Defect formation energy, maximum shift of a host atom, outward shift of the neighbours and density of states near the Fermi level across tellurium vacancies

Below you'll find defect formation energy, maximum shift of a host atom, outward shift of the neighbours and density of states near the Fermi level for 8 tellurium vacancies. These are calculated values. I used VASP with r2SCAN.

```
crystal   crystal structure                                                defect  defect formation energy (eV)  max. shift of a host atom (Å)  mean outward shift of neighbours (Å)  DOS within 0.4 eV of the Fermi level (states/eV per atom)
GeSb2Te4               R-3m  Te vacancy (next to 3 Sb and 3 Te), cell of 27 atoms                          0.43                            0.5                                -0.097                                                        0.5
HfSnTe4                Imma  Te vacancy (next to 1 Hf and 2 Sn), cell of 23 atoms                          0.67                            0.4                                 0.280                                                        0.3
In2TeSe                R-3m                          Te vacancy, cell of 27 atoms                          1.22                            0.4                                -0.360                                                        0.3
RhTe2                  Pa-3                          Te vacancy, cell of 23 atoms                          1.75                            0.3                                 0.011                                                        0.6
CdSnTeSe                R3m                          Te vacancy, cell of 27 atoms                          1.80                            0.5                                -0.154                                                        0.1
Nb3Te4               P6_3/m            Te vacancy (6-fold site), cell of 27 atoms                          1.93                            0.1                                 0.026                                                        0.4
Ti5Te4                 I4/m                          Te vacancy, cell of 26 atoms                          2.17                            0.1                                 0.019                                                        0.9
ScTe               P6_3/mmc            Te vacancy (site 2 of 2), cell of 31 atoms                          3.85                            0.3                                -0.255                                                        0.7
```

The Te vacancy in GeSb2Te4 has the lowest defect formation energy here, 0.43 eV. At the other end is the Te vacancy in ScTe, with 3.85 eV. Maximum shift of a host atom and defect formation energy tend to go opposite ways. Where the maximum shift of a host atom is larger, the defect formation energy is usually lower. It doesn't hold for every pair. The Te vacancy in CdSnTeSe has a maximum shift of a host atom of 0.5 Å and the Te vacancy in HfSnTe4 one of 0.4 Å. Still, the defect formation energy of the Te vacancy in CdSnTeSe (1.80 eV) is higher than that of the Te vacancy in HfSnTe4 (0.67 eV).